Volume per atom and Poisson's ratio of crystals that contain niobium

In the table that follows, each of 20 crystals that contain niobium is listed with its volume per atom and Poisson's ratio, as calculated in UPET 0.3.1 with PET-OMat-S.

```
crystal     structure  volume per atom (Å³)  Poisson's ratio
Sr3Nb2S7         C2/m                24.048            0.335
Nb5Ag3           C2/m                18.196            0.385
TaNb2W3          C2/m                17.131            0.366
TaNbAsP          Imm2                16.861            0.265
Nb4AsP3          Pmm2                16.594            0.261
Nb2W2As3P5         Cm                16.515            0.222
TaNbP2           Pmm2                16.062            0.239
TaNbAl6          C2/m                16.016            0.208
ZrNbNi2            Pm                15.708            0.366
Nb2CuRu        P4/mmm                15.693            0.365
NbNiPt           Imm2                14.740            0.326
YNbC2            R-3m                13.315            0.214
TaNbCr2C2        P3m1                11.994            0.309
TaNb2W5C6          Pm                11.810            0.318
HfNbO4          P-4m2                11.123            0.309
ZrTiNbN3         I4mm                11.059            0.303
NbAlC2         P4/mmm                10.752            0.220
Ti2NbCN2         I4mm                10.361            0.244
Ti2NbN3         P-3m1                10.078            0.292
Li8NbO6           R-3                 8.900            0.317
```

The Poisson's ratio is highest for Nb5Ag3, at 0.385, and lowest for TaNbAl6, at 0.208. The volume per atom does not follow the Poisson's ratio in any obvious way here. Taking the 4 crystals that contain phosphorus as one group, we find a mean Poisson's ratio of 0.247, and for all other crystals 0.305.